Computed density of states near the Fermi level and volume per atom for crystals with the cubic perovskite structure

The table below gives the density of states near the Fermi level and volume per atom of 15 crystals with the cubic perovskite structure, all calculated with LDA in GPAW 26.7.0.

| crystal | DOS within 0.2 eV of the Fermi level (states/eV per atom) | volume per atom (Å³) |
|---|---|---|
| CaCuH3 | 0.0 | 8.772 |
| SrPbO3 | 0.1 | 14.559 |
| CaPdH3 | 0.1 | 9.685 |
| BaGeO3 | 0.2 | 11.715 |
| CaNiH3 | 0.2 | 8.161 |
| AgWO3 | 0.2 | 11.388 |
| CaTaO3 | 0.2 | 12.266 |
| BaTaO3 | 0.2 | 13.188 |
| TaClF3 | 0.3 | 12.656 |
| BaMoO3 | 0.4 | 12.569 |
| NaMoS3 | 0.6 | 20.096 |
| CsTiF3 | 0.6 | 14.708 |
| CsHfF3 | 0.8 | 16.065 |
| YAlRh3 | 0.9 | 17.287 |
| YGaRh3 | 1.0 | 17.968 |

The volume per atom ranges from 8.161 Å³ for CaNiH3 up to 20.096 Å³ for NaMoS3. In most cases a higher density of states near the Fermi level goes with a larger volume per atom, although there are exceptions. BaGeO3 has a higher density of states near the Fermi level than SrPbO3 (0.2 states/eV per atom against 0.1 states/eV per atom), but its volume per atom, 11.715 Å³, is smaller than that of SrPbO3, 14.559 Å³. Averaged over the 3 crystals that contain hydrogen, the volume per atom is 8.873 Å³. For the others it is 14.539 Å³.